**Calculated values of elastic constants C11 for crystals that contain zinc**

For 11 crystals that contain zinc, I calculated the elastic constants C11 with LDA as implemented in CP2K 2026.2. The results are collected in the following table. Unlike the other columns, the mean atomic mass was not calculated but obtained from the formula.

```
crystal             C11 (GPa)  mean atomic mass (u)
ZnSiN2 (P3m1)             335                 30.37
ZnO (zinc blende)         184                 40.69
ZnNi3 (Cu3Au type)        273                 60.36
Zn2SeS (P-4m2)            133                 60.45
CdZnS2 (P3m1)             101                 60.48
ZnSe (P4/nmm)              96                 72.18
ZnSe (zinc blende)         97                 72.18
ZnSnTeSe (P4/mmm)         111                 97.67
ZnPbSe2 (P3m1)             70                107.63
ZnPbTe2 (P6_3mc)           62                131.94
LaZnHg2 (Heusler)          90                151.37
```

The elastic constant C11 ranges from 62 GPa for ZnPbTe2 to 335 GPa for ZnSiN2. The mean atomic mass and the elastic constant C11 mostly move in opposite directions in this table: a higher mean atomic mass usually goes with a lower elastic constant C11. For ZnSnTeSe and ZnSe (P4/nmm), the trend is reversed: ZnSnTeSe has the higher mean atomic mass of the two (97.67 u and 72.18 u), but the elastic constant C11 of ZnSnTeSe (111 GPa) is higher than that of ZnSe (P4/nmm) (96 GPa). ZnNi3 and Zn2SeS have nearly the same mean atomic mass (60.36 u and 60.45 u), but clearly different elastic constants C11 (273 GPa and 133 GPa).